For 9 indium-doped crystals, the substitution energy and change in volume per atom were computed at the PET-OMat-S level in UPET and are listed here.

\begin{tabular}{lrrrr}
\hline
crystal & crystal structure & defect & substitution energy (eV) & change in volume (\%) \\
\hline
Si5GeN8 & Pm & In-doped, cell of 42 atoms & 5.012 & 3.3 \\
WSi2 & I4/mmm & In-doped, cell of 27 atoms & 2.501 & 2.6 \\
Si7Ge & Cm & In-doped, cell of 32 atoms & 1.291 & 1.7 \\
ZnAg2 & I4/mmm & In-doped, cell of 27 atoms & 0.253 & 2.0 \\
Al3GaSb4 & R3m & In-doped, cell of 32 atoms & 0.167 & 1.2 \\
NaAgSn & P6\_3/mmc & In-doped, cell of 36 atoms & 0.070 & 0.1 \\
SnSe & rock salt & In-doped, cell of 32 atoms & 0.017 & -0.3 \\
RbCdF3 & cubic perovskite & In-doped, cell of 35 atoms & -0.326 & 0.0 \\
Cu2ZnSnSe4 & I-42m & In-doped, cell of 32 atoms & -0.403 & -0.3 \\
\hline
\end{tabular}

In most cases, the crystals with the higher substitution energy also showed the larger change in volume per atom. The trend did not hold for In-doped Si7Ge and In-doped ZnAg2: In-doped Si7Ge had the higher substitution energy (1.291 eV, against 0.253 eV for In-doped ZnAg2), but its change in volume per atom, 1.7 %, was smaller than that of In-doped ZnAg2, 2.0 %. The 3 crystals that contain silicon had a mean substitution energy of 2.935 eV, the others one of -0.037 eV.